### Calculated maximum shift of a host atom and defect formation energy for point defects in crystals that contain aluminium

The numbers below are calculated, not measured: maximum shift of a host atom and defect formation energy for 17 point defects in crystals that contain aluminium, obtained with PBEsol in VASP 6.6.1.

\begin{tabular}{lrrrr}
\hline
crystal & crystal structure & defect & max. shift of a host atom (Å) & defect formation energy (eV) \\
\hline
AlBN2 & Pm & Al vacancy, cell of 31 atoms & 0.711 & 5.5 \\
Al2CdS4 & spinel & Cd interstitial, cell of 29 atoms & 1.705 & 3.3 \\
AlGaAsN & R3m & As-on-N antisite, cell of 28 atoms & 0.464 & 0.0 \\
ScAl2GaN4 & P3m1 & Al-on-Ga antisite, cell of 32 atoms & 0.048 & -1.8 \\
Al4GaAs2P3 & R3m & P-on-As antisite (next to 1 Al and 3 Ga), cell of 30 atoms & 0.069 & -0.2 \\
Al & hcp & Al interstitial, cell of 49 atoms & 1.377 & 2.7 \\
Al3Tl3SbAs2P3 & P31m & As vacancy, cell of 35 atoms & 0.979 & 2.8 \\
Al2Ni & CdI2 type & H interstitial, cell of 28 atoms & 0.054 & 0.1 \\
Al8BC5 & R-3m & C vacancy (site 3 of 3), cell of 41 atoms & 0.129 & 1.8 \\
Al5As2P3 & R3m & P-on-As antisite (site 2 of 2), cell of 30 atoms & 0.064 & -0.3 \\
AlB2Sb2As & P3m1 & Sb-on-As antisite, cell of 24 atoms & 0.148 & 1.4 \\
AlInO3 & Cm & In vacancy (4-fold site), cell of 29 atoms & 0.344 & 7.3 \\
AlP & Imm2 & P vacancy, −1\% biaxial strain in the (110) plane, cell of 31 atoms & 0.319 & 2.9 \\
Al3InN4 & Pm-3m & Al-on-In antisite, cell of 32 atoms & 0.115 & -5.1 \\
Al3NiCuPt & P4mm & Al-on-Cu antisite, cell of 24 atoms & 0.218 & 1.2 \\
AlAs & wurtzite & Cu interstitial, cell of 37 atoms & 0.074 & 1.8 \\
Al4In2P5N & Cm & P-on-Al antisite (site 3 of 4), cell of 24 atoms & 0.124 & 2.2 \\
\hline
\end{tabular}

Maximum shift of a host atom and defect formation energy broadly move in the same direction in this set: a larger maximum shift of a host atom tends to come with a higher defect formation energy. For the As-on-N antisite in AlGaAsN and the P-on-Al antisite in Al4In2P5N, the maximum shift of a host atom is 0.464 Å and 0.124 Å, and the defect formation energy is 0.0 eV and 2.2 eV. Here the crystal with the larger maximum shift of a host atom has the lower defect formation energy, against the tendency. Of all the entries, the Al-on-Ga antisite in ScAl2GaN4 has the smallest maximum shift of a host atom (0.048 Å), while the Cd interstitial in Al2CdS4 has the largest (1.705 Å). The defect energies are for neutral defects, with atoms taken from or given to the pure elements.